Calculated volume per atom and longitudinal speed of sound of crystals of space group P31m

The table lists the volume per atom and longitudinal speed of sound of 13 crystals of space group P31m, as calculated with GFN1-xTB in tblite 0.8.0.

| crystal | volume per atom (Å³) | longitudinal speed of sound (km/s) |
|---|---|---|
| In6As3P2N | 25.20 | 3.9 |
| ScIn5N6 | 14.60 | 4.2 |
| SiGe6Sn5 | 27.17 | 4.3 |
| Si5Ge4Sn3 | 25.29 | 4.9 |
| Si6GeSn5 | 26.31 | 4.9 |
| Si6Ge5Sn | 23.62 | 5.7 |
| Si3Ge2PbC6 | 12.40 | 7.5 |
| TaSi5C6 | 11.79 | 8.0 |
| Si5PbC6 | 12.05 | 8.4 |
| B6As5N | 11.68 | 8.4 |
| Si5SnC6 | 11.57 | 9.4 |
| B6As2PN3 | 9.49 | 9.8 |
| B6PN5 | 6.85 | 14.4 |

Of all entries, the volume per atom is largest for SiGe6Sn5 (27.17 Å³) and smallest for B6PN5 (6.85 Å³). Where the volume per atom is larger, the longitudinal speed of sound is, as a rule, lower. This tendency is not followed by Si5Ge4Sn3 and ScIn5N6. Although Si5Ge4Sn3 has the larger volume per atom (25.29 Å³ against 14.60 Å³), its longitudinal speed of sound is higher (4.9 km/s against 4.2 km/s).